Table of mean nearest-neighbour distance and band gap for crystals of space group C2

This table reports calculated mean nearest-neighbour distance and band gap for 10 crystals of space group C2. The calculations were made with PBE in GPAW 26.7.0.

```
crystal,mean nearest-neighbour distance (Å),band gap (eV)
Si3SnO8,1.67,3.46
Zr3Hf3Ti2O16,1.98,3.36
Cu4SiCO6,1.61,1.45
Al5Sb2As3,2.53,1.32
CsCrP2Se7,2.40,0.74
TeSe5,2.45,0.68
Si11Sn,2.39,0.54
Te5Se,2.77,0.26
Nb6AsP5,2.54,0.00
Nb6As5P,2.59,0.00
```

A larger mean nearest-neighbour distance usually goes with a smaller band gap in this table. Compared with Si11Sn, Al5Sb2As3 has a larger mean nearest-neighbour distance, 2.53 Å against 2.39 Å. Its band gap, however, is larger: 1.32 eV for Al5Sb2As3 and 0.54 eV for Si11Sn. Of the crystals in the table, 3 contain oxygen. Their mean band gap is 2.76 eV, compared with 0.51 eV for the remaining ones. Band gaps calculated with PBE are usually smaller than measured ones.